Calculated values of the minimum direct gaps are reported for 12 crystals that contain selenium. GPAW 26.7.0 was used throughout, with HSE06@PBE as the method. Prior to these calculations, all structures were relaxed at the r2SCAN+D3(BJ) level. The mean atomic mass in the table is not a result of the calculations but follows directly from the chemical formula.

\begin{tabular}{lrr}
\hline
crystal & minimum direct gap (eV) & mean atomic mass (u) \\
\hline
Sb4Te5Se (Cm) & 0.34 & 120 \\
BiSb5Te7Se2 (Cm) & 0.40 & 125 \\
BiSbSe3 (Cm) & 0.54 & 114 \\
GaBi5Te5Se4 (P3m1) & 0.92 & 138 \\
W3MoTe2Se6 (Pmm2) & 1.32 & 115 \\
Ga3InSe4 (Cm) & 1.41 & 80 \\
WSeS (Cm) & 1.96 & 98 \\
WMo3Se2S6 (Cm) & 1.99 & 68 \\
Al3Ga5Se8 (P3m1) & 2.07 & 66 \\
SbSeI (Pnma) & 2.09 & 109 \\
Ga2SeS (P6\_3mc) & 2.13 & 63 \\
HfSe2 (CdI2 type) & 2.41 & 112 \\
\hline
\end{tabular}

A higher mean atomic mass is generally accompanied by a smaller minimum direct gap, although the trend is not strict. A deviation is observed for HfSe2 compared with WMo3Se2S6. Its mean atomic mass is higher (112 u against 68 u), but its minimum direct gap (2.41 eV) is larger than that of WMo3Se2S6 (1.99 eV). The mean atomic mass of BiSbSe3 and HfSe2 is almost the same (114 u and 112 u), but their minimum direct gap differs clearly (0.54 eV and 2.41 eV).